### Comparing maximum shift of a host atom and defect formation energy among point defects in crystals that contain germanium

Using UPET 0.3.1 with PET-OMat-S+D3(BJ), the maximum shift of a host atom and defect formation energy were calculated for 9 point defects in crystals that contain germanium, and the results are gathered in the table.

```
crystal        crystal structure                                             defect  max. shift of a host atom (Å)  defect formation energy (eV)
Al4GeO8                     C2/m                  Al interstitial, cell of 27 atoms                          1.874                         0.404
GeO2                      P3_221                       Ge vacancy, cell of 26 atoms                          0.599                        11.704
Cd2GeSnO6                     R3                  Cu interstitial, cell of 41 atoms                          0.281                         2.183
Si3Ge3N8                      Pm         Si vacancy (site 3 of 3), cell of 27 atoms                          0.241                        11.415
HfSiGe2Sn4O16               Fmmm  Si-on-Sn antisite (site 2 of 2), cell of 24 atoms                          0.227                        -2.279
GaTlGe2Te2                   R3m                Ge-on-Tl antisite, cell of 24 atoms                          0.198                        -0.135
Ge2SiN4                    I-42d                  Li interstitial, cell of 29 atoms                          0.195                         1.143
Si2GeN4                   P2_1/m                Si-on-Ge antisite, cell of 28 atoms                          0.083                        -2.470
SiGeO4                    I4_1md                Si-on-Ge antisite, cell of 48 atoms                          0.082                        -3.024
```

Broadly, crystals with a larger maximum shift of a host atom also tend to have a higher defect formation energy. Still, there are departures from the trend, such as the Al interstitial in Al4GeO8 and the Si vacancy in Si3Ge3N8. Here the Al interstitial in Al4GeO8 has the larger maximum shift of a host atom, at 1.874 Å against 0.241 Å, while its defect formation energy is lower, at 0.404 eV against 11.415 eV.

Of all entries, the Al interstitial in Al4GeO8 shows the largest maximum shift of a host atom, 1.874 Å, and the Si-on-Ge antisite in SiGeO4 the smallest, 0.082 Å. The mean maximum shift of a host atom is 0.166 Å among the 5 crystals that contain silicon and 0.738 Å among the rest. The defects are neutral, and their energies refer to atoms exchanged with the pure elements.